The table below lists the mean nearest-neighbour distance and density of 9 crystals of two elements, calculated at the PBEsol level with VASP. The mean atomic mass is derived from the formula, not from the calculations.

```
crystal  structure  mean nearest-neighbour distance (Å)  density (g/cm³)  mean atomic mass (u)
Si7C5           Cm                               1.7755            2.859                 21.39
Si3C            Pm                               1.9543            2.717                 24.07
ZrN       P6_3/mmc                               2.1649            6.307                 52.62
W5S8          C2/m                               2.3900            8.983                 90.44
HfSe2     P4_2/nmc                               2.6455            8.137                112.14
Si3Sn13       P3m1                               2.7158            5.312                101.72
LaAg3        Fm-3m                               3.0464            8.822                115.63
KW       CsCl type                               3.1208            7.911                111.47
Sr5Pb3      I4/mmm                               3.6558            6.264                132.46
```

Of the crystals listed, Sr5Pb3 has the largest mean nearest-neighbour distance (3.6558 Å) and Si7C5 the smallest (1.7755 Å). Crystals whose mean nearest-neighbour distance is larger mostly show a higher mean atomic mass as well. Compare Si3Sn13 with HfSe2: mean nearest-neighbour distance 2.7158 Å against 2.6455 Å, mean atomic mass 101.72 u against 112.14 u. Here the larger mean nearest-neighbour distance comes with a lower mean atomic mass, contrary to the tendency.